The 8 titanium vacancies in the table below were calculated with PBEsol in VASP, and for each we give the maximum shift of a host atom, defect formation energy and outward shift of the neighbours.

| crystal | crystal structure | defect | max. shift of a host atom (Å) | defect formation energy (eV) | mean outward shift of neighbours (Å) |
|---|---|---|---|---|---|
| TiAl3 | Cmmm | Ti vacancy, cell of 35 atoms | 0.23 | 1.76 | −0.032 |
| TiCrC2 | R-3m | Ti vacancy, cell of 27 atoms | 0.18 | 5.70 | −0.023 |
| Ti6ZnSn | P-6m2 | Ti vacancy (site 2 of 2), cell of 23 atoms | 0.09 | 2.07 | −0.015 |
| ZrHfTiN3 | I4mm | Ti vacancy, cell of 29 atoms | 0.13 | 2.41 | 0.099 |
| Ba2SrTi3O9 | Amm2 | Ti vacancy (site 1 of 3), cell of 29 atoms | 0.22 | 14.88 | 0.151 |
| HfTiO4 | P2_1 | Ti vacancy, cell of 23 atoms | 0.34 | 14.84 | 0.187 |
| SrLiTiH6 | F-43m | Ti vacancy, cell of 35 atoms | 0.52 | 4.50 | 0.206 |
| NaTi2O4 | spinel | Ti vacancy, cell of 27 atoms | 0.42 | 3.40 | 0.257 |

Of all the entries, the Ti vacancy in NaTi2O4 reaches the largest outward shift of the neighbours (0.257 Å), while the Ti vacancy in TiAl3 has the smallest outward shift of the neighbours (−0.032 Å). The outward shift of the neighbours and the maximum shift of a host atom largely go together in this set: a larger outward shift of the neighbours usually comes with a larger maximum shift of a host atom. One departure concerns the Ti vacancy in ZrHfTiN3 and the Ti vacancy in TiAl3. With 0.099 Å, the Ti vacancy in ZrHfTiN3 has a larger outward shift of the neighbours than the Ti vacancy in TiAl3 with −0.032 Å, but its maximum shift of a host atom is smaller: 0.13 Å compared with 0.23 Å. The 3 crystals that contain oxygen have a mean outward shift of the neighbours of 0.198 Å, compared with 0.047 Å for the rest. Defect energies are for neutral defects, with atoms exchanged with the pure elements.